# Band gap, density, volume per atom and effective hole mass for a set of crystals that contain sulfur

This table contains 8 crystals that contain sulfur. Their band gap, density, volume per atom and effective hole mass were computed with r2SCAN in VASP.

| crystal | structure | band gap (eV) | density (g/cm³) | volume per atom (Å³) | hole mass (mₑ) |
|---|---|---|---|---|---|
| HfSnSO2 | P4/mmm | 0.9 | 7.019 | 17.1 | 0.1 |
| GaAuS2 | R-3m | 1.0 | 6.820 | 20.1 | 0.6 |
| Cd3TeSeS | Cm | 1.0 | 5.375 | 29.7 | 0.3 |
| WS3 | P4/ncc | 1.1 | 4.617 | 25.2 | 1.0 |
| B2CS | I-42d | 1.6 | 3.092 | 8.8 | 0.3 |
| K4NbVAg2S8 | F222 | 1.7 | 2.961 | 27.1 | 1.5 |
| Mg5ZnS6 | Cmmm | 1.9 | 3.033 | 17.3 | 0.6 |
| GeS2 | P3_121 | 2.3 | 3.249 | 23.3 | 1.2 |

As a rule, crystals whose density is higher have a smaller band gap. An exception is formed by GeS2 and K4NbVAg2S8: GeS2 has the higher density (3.249 g/cm³ against 2.961 g/cm³), yet its band gap is larger (2.3 eV against 1.7 eV).